## Computed density of states near the Fermi level, net spin moment per atom, work function and surface energy for a set of films that contain manganese

This table gathers calculated values of the density of states near the Fermi level, net spin moment per atom, work function and surface energy for 10 films that contain manganese. All of them come from LDA calculations run in SIESTA.

| crystal | crystal structure | film | DOS within 0.2 eV of the Fermi level (states/eV per atom) | net moment per atom (μB) | work function (eV) | surface energy (J/m²) |
|---|---|---|---|---|---|---|
| CaMn2AsP(11-20) | P3m1 | 3.7 Å | 0.687 | 1.213 | 3.822 | 1.48 |
| MnZnS2(110) | P4/mmm | 7.3 Å | 0.380 | 1.100 | 4.286 | 0.71 |
| MnNiSb(110) | half-Heusler | 4.1 Å | 0.562 | 1.333 | 4.421 | 1.72 |
| MnNi2Sb(110) | Heusler | 8.3 Å | 0.617 | 0.982 | 4.469 | 1.45 |
| MnGa(110) | P4/mmm | 11.3 Å | 0.630 | 1.177 | 4.514 | 1.98 |
| MnPdGe(10-10) | P-62m | 16.0 Å | 0.426 | 1.112 | 4.671 | 1.86 |
| MnPtSb(110) | half-Heusler | 11.0 Å | 0.330 | 1.336 | 4.684 | 1.44 |
| MnAu2(001) | I4/mmm | 8.7 Å | 0.642 | 1.373 | 4.873 | 2.15 |
| MnFe(110) | CsCl type | 5.9 Å | 1.581 | 1.436 | 5.006 | 3.62 |
| MnCoNi2(110) | Pmmm | 5.9 Å | 1.504 | 1.397 | 5.141 | 2.98 |

As a broad tendency, the crystals with a larger net spin moment per atom are also the ones with a larger work function, though not in every case. The tendency does not hold for CaMn2AsP(11-20) and MnNi2Sb(110). Here the crystal with the larger net spin moment per atom is CaMn2AsP(11-20) (1.213 μB against 0.982 μB), but the work function of CaMn2AsP(11-20) (3.822 eV) is smaller than that of MnNi2Sb(110) (4.469 eV). Another case that does not follow the tendency involves MnNiSb(110) and MnPdGe(10-10). The net spin moment per atom of MnNiSb(110) is larger (1.333 μB against 1.112 μB), but its work function of 4.421 eV is smaller than that of MnPdGe(10-10), which is 4.671 eV. Among all entries, MnFe(110) shows the largest net spin moment per atom and MnNi2Sb(110) the smallest net spin moment per atom, with values of 1.436 μB and 0.982 μB respectively.